Table of band gap, volume per atom and density for crystals that contain arsenic

For 14 crystals that contain arsenic, the band gap, volume per atom and density were calculated with mBEEF using VASP, and the results are given below. The column of mean atomic mass is derived from the formula alone and involves no calculation.

| crystal | structure | mean atomic mass (u) | band gap (eV) | volume per atom (Å³) | density (g/cm³) |
|---|---|---|---|---|---|
| InAsF6 | R-3 | 37.97 | 4.03 | 15.88 | 3.97 |
| SrCa2As2 | P-3m1 | 63.52 | 2.13 | 31.15 | 3.39 |
| AlAs | zinc blende | 50.95 | 2.03 | 22.82 | 3.71 |
| MgSiAs2 | I-42d | 50.56 | 1.82 | 23.28 | 3.61 |
| Al2AsP | P-4m2 | 39.96 | 1.80 | 21.56 | 3.08 |
| NaLi2As | Heusler | 27.95 | 1.79 | 15.95 | 2.91 |
| CaSiAsP | I2_12_12_1 | 43.51 | 1.75 | 23.19 | 3.12 |
| ZnSiAsP | I2_12_12_1 | 49.84 | 1.66 | 20.12 | 4.11 |
| Zn2Si2As3P | C2 | 55.33 | 1.63 | 20.88 | 4.40 |
| GaAl3As4 | P-43m | 56.29 | 1.59 | 22.72 | 4.11 |
| GaAlAs2 | P-4m2 | 61.64 | 1.53 | 22.73 | 4.50 |
| Ga3AlAs4 | P-43m | 66.98 | 1.36 | 22.51 | 4.94 |
| NbAs | WC type | 83.91 | 0.00 | 17.04 | 8.18 |
| SiPbAs2 | I-42d | 96.28 | 0.00 | 25.43 | 6.29 |

Of all entries, NbAs has the highest density (8.18 g/cm³) and NaLi2As the lowest (2.91 g/cm³). A higher density is, as a rule, accompanied by a higher mean atomic mass. Compare ZnSiAsP and SrCa2As2: the density is 4.11 g/cm³ for ZnSiAsP and 3.39 g/cm³ for SrCa2As2, while the mean atomic mass is 49.84 u and 63.52 u. So the crystal with the higher density here has the lower mean atomic mass. SrCa2As2 has the heavier atoms yet is the less dense of the two. Its atoms take up more room, with a volume per atom of 31.15 Å³ against 20.12 Å³ for ZnSiAsP. Since density is mean atomic mass divided by volume per atom, this larger volume accounts for the lower density.